The table below lists the electron affinity, ionisation energy and minimum direct gap of 18 films with (010) faces, as calculated with LDA in VASP. The structural parameters on which these values rest were obtained in an earlier relaxation with r2SCAN.

| crystal | crystal structure | film | electron affinity (eV) | ionisation energy (eV) | minimum direct gap (eV) |
|---|---|---|---|---|---|
| KCSN(010) | Pbcm | 9.9 Å | 2.1 | 6.175 | 4.107 |
| PbF2(010) | Pnma | 7.7 Å | 2.5 | 6.878 | 4.352 |
| Y2Si2O7(010) | P2_1/c | 16.2 Å | 2.7 | 6.744 | 4.055 |
| YScInN3(010) | Imm2 | 9.4 Å | 3.0 | 4.198 | 1.320 |
| NaCdSb(010) | Pnma | 4.7 Å | 3.5 | 4.072 | 0.577 |
| Na3In2CoO6(010) | C2/m | 4.7 Å | 3.6 | 3.841 | 0.374 |
| Sc4InN5(010) | Immm | 9.0 Å | 3.6 | 4.215 | 0.682 |
| Ag2S3(010) | Fdd2 | 12.3 Å | 4.3 | 5.528 | 1.409 |
| Ge2Sb2Te5(010) | Cm | 12.0 Å | 4.3 | 4.789 | 0.559 |
| GaIn2Sb3(010) | Imm2 | 13.5 Å | 4.4 | 4.629 | 0.223 |
| ZnCd2Te2Se(010) | Imm2 | 8.8 Å | 4.4 | 5.427 | 1.017 |
| ZnSnAsP(010) | Cc | 4.1 Å | 4.5 | 5.415 | 1.283 |
| Al4As3P(010) | Cm | 6.0 Å | 4.7 | 5.732 | 1.140 |
| Ge2BiSbTe5(010) | Cm | 9.1 Å | 4.7 | 4.833 | 0.162 |
| HgP4(010) | P2_1/c | 10.4 Å | 4.7 | 5.119 | 0.429 |
| InAgS2(010) | Pna2_1 | 12.3 Å | 5.0 | 6.009 | 0.966 |
| V2O5(010) | Pmmn | 5.8 Å | 5.5 | 6.931 | 1.767 |
| TiO2(010) | Pbca | 13.8 Å | 5.9 | 8.046 | 2.184 |

- At the upper end of the minimum direct gap values stands PbF2(010), with 4.352 eV. At the lower end stands Ge2BiSbTe5(010), with 0.162 eV.
- The minimum direct gap and the ionisation energy tend to increase together: where the minimum direct gap is larger, the ionisation energy is mostly higher too.
- An exception is YScInN3(010) compared with HgP4(010): its minimum direct gap is larger, 1.320 eV against 0.429 eV, yet its ionisation energy, 4.198 eV, is lower than the 5.119 eV of HgP4(010).
- Of the crystals listed, 4 contain antimony. Their minimum direct gap averages 0.380 eV, while the remaining crystals average 1.792 eV.